GPAW calculations with rSCAN give the ionisation energy and band gap of the 10 films with (100) faces listed here. All crystal structures had been relaxed with PBE prior to these calculations.

| crystal | crystal structure | film | ionisation energy (eV) | band gap (eV) |
|---|---|---|---|---|
| Si4Ge(100) | C2/m | 11.3 Å, H-capped | 4.98 | 1.35 |
| GaIn2As2P(100) | I-4m2 | 8.4 Å | 5.27 | 1.18 |
| Te5Se(100) | P2 | 5.8 Å | 5.59 | 0.73 |
| Al2GaAs2P(100) | I-4m2 | 8.0 Å | 5.63 | 1.43 |
| AlGa2As3(100) | Imm2 | 4.1 Å | 5.70 | 2.01 |
| BaHCl(100) | P4/nmm | 4.4 Å | 5.94 | 4.41 |
| AlGa2P3(100) | Cmc2_1 | 5.8 Å | 6.02 | 1.46 |
| LiAgF2(100) | Pmn2_1 | 6.3 Å | 6.63 | 2.16 |
| Ga2O3(100) | C2/m | 18.2 Å | 7.49 | 2.57 |
| GeO2(100) | Pbcn | 8.8 Å | 8.84 | 2.07 |

- Extremes of ionisation energy: GeO2(100) at 8.84 eV and Si4Ge(100) at 4.98 eV.
- A higher ionisation energy tends to go with a larger band gap.
- The trend does not hold for GeO2(100) and BaHCl(100): with a higher ionisation energy (8.84 eV against 5.94 eV), GeO2(100) has a smaller band gap (2.07 eV against 4.41 eV).
- Te5Se(100) likewise departs from the trend relative to Si4Ge(100), combining a higher ionisation energy (5.59 eV vs. 4.98 eV) with a smaller band gap (0.73 eV vs. 1.35 eV).
- For BaHCl(100) and AlGa2P3(100), the ionisation energies are close (5.94 eV, 6.02 eV), the band gaps distinctly apart (4.41 eV, 1.46 eV).